### Table: minimum direct gaps for crystals that contain aluminium

Below are 9 crystals that contain aluminium with their minimum direct gaps, as calculated in FLEUR with LDA. Before these calculations, all structures were relaxed with PBEsol. Keep in mind that the mean atomic mass is worked out from the formula alone.

| crystal | structure | mean atomic mass (u) | minimum direct gap (eV) |
|---|---|---|---|
| Al4SbAsP2 | Pmm2 | 46 | 0.630 |
| YAlN2 | R-3m | 36 | 0.999 |
| SrAlGeH | P3m1 | 47 | 1.303 |
| Al2AsP | Pmn2_1 | 40 | 1.555 |
| YSc2Al3N6 | C2/m | 29 | 1.687 |
| ScAlIn2N4 | R3m | 45 | 1.705 |
| LaTiAlGeO6 | F-43m | 38 | 2.619 |
| LuAlO3 | P3m1 | 50 | 2.722 |
| Sc2AlGaO6 | P-6m2 | 28 | 3.317 |

The largest minimum direct gap in the table belongs to Sc2AlGaO6 (3.317 eV), the smallest minimum direct gap to Al4SbAsP2 (0.630 eV). There is no clear pattern linking the minimum direct gap to the mean atomic mass in this table. Looking at the 3 crystals that contain oxygen, their minimum direct gap averages 2.886 eV. The other crystals average 1.313 eV.